# Notes on crystals that contain potassium: minimum direct gap and effective electron mass

Below you find the minimum direct gap and effective electron mass for 7 crystals that contain potassium. The numbers are calculated values. We used LDA in CP2K. The crystal structures were relaxed beforehand with a different method, PBEsol. The mean atomic mass is listed for comparison. It is worked out from the formula alone.

```
crystal            mean atomic mass (u)  minimum direct gap (eV)  electron mass (mₑ)
K2BrClO6 (R3m)                    28.95                     4.20                 1.0
KYTi2O6 (Amm2)                    31.97                     2.67                 1.2
KLaTi2O6 (I-42m)                  36.97                     1.85                 0.9
K3As5O9 (P31m)                    37.41                     2.85                 0.7
KSc2AgO4 (C2/m)                   37.61                     2.73                 0.5
KLaZr2O6 (P4/mmm)                 45.64                     3.09                 0.5
KYSn2O6 (I-42m)                   46.14                     1.42                 0.3
```

Of all crystals here, KYTi2O6 has the largest effective electron mass: 1.2 mₑ. KYSn2O6 has the smallest effective electron mass: 0.3 mₑ. In most cases a larger effective electron mass goes with a lower mean atomic mass. KYTi2O6 and K2BrClO6 break the pattern. KYTi2O6 has the larger effective electron mass, at 1.2 mₑ against 1.0 mₑ. Its mean atomic mass, 31.97 u, is higher than the 28.95 u of K2BrClO6.